Below, 11 crystals that contain nitrogen are compared by their shear modulus and elastic constant C11. Every entry is a calculated result, obtained with PET-MAD-S 1.6 in UPET 0.3.1.

| crystal | shear modulus (GPa) | C11 (GPa) |
|---|---|---|
| Sc2AlGa3N6 (P3m1) | 138.2 | 474 |
| GaInN2 (P4/mmm) | 122.3 | 405 |
| ScInN2 (P-3m1) | 126.8 | 386 |
| Zr3HfN4 (P4/mmm) | 132.1 | 378 |
| TaNbN (P31m) | 97.9 | 348 |
| TaNb3VN5 (R3m) | 86.8 | 342 |
| Al2PN (P4/mmm) | 112.3 | 315 |
| Sc5AlN6 (P31m) | 71.1 | 226 |
| Ba2VBiN4 (P4mm) | 23.0 | 151 |
| Ca2AuN (R3m) | 31.6 | 103 |
| In2SbN (P-4m2) | 19.1 | 90 |

The elastic constant C11 and the shear modulus tend to increase together. GaInN2 and Zr3HfN4 run against this tendency. GaInN2 has the higher elastic constant C11 (405 GPa against 378 GPa), yet its shear modulus is lower (122.3 GPa against 132.1 GPa). The shear modulus ranges from 19.1 GPa for In2SbN to 138.2 GPa for Sc2AlGa3N6.

These calculations say nothing about whether every crystal listed can be made. Some of the crystals exist only on paper.